**Calculated Poisson's ratio, elastic constant C12, elastic constant C44 and Young's modulus of crystals with the rock-salt structure**

Below are 9 crystals with the rock-salt structure with their Poisson's ratio, elastic constant C12, elastic constant C44 and Young's modulus, each calculated with optPBE-vdW using VASP 6.6.1.

```
crystal  Poisson's ratio  C12 (GPa)  C44 (GPa)  Young's modulus (GPa)
CdO                0.337       95.8         46                  123.3
PbO                0.309       53.2         31                  100.5
BaO                0.280       44.6         35                   94.0
VN                 0.280      158.2        126                  410.1
BeO                0.263      214.2        296                  340.0
SrO                0.231       45.0         53                  141.1
TiN                0.227      127.0        161                  447.5
CaO                0.214       55.0         74                  185.4
MgO                0.183       89.7        146                  294.6
```

Crystals with a higher elastic constant C44 tend to have a higher Young's modulus as well, though not in every case. Compared with PbO, BaO has a higher elastic constant C44 (35 GPa against 31 GPa) and still a Young's modulus that is lower (94.0 GPa against 100.5 GPa). BeO shows the highest elastic constant C44 in the table, at 296 GPa, while PbO shows the lowest elastic constant C44, at 31 GPa. In the series BeO 296 GPa, MgO 146 GPa, CaO 74 GPa, SrO 53 GPa, BaO 35 GPa, one element moves down its group of the periodic table, and the elastic constant C44 falls at each step.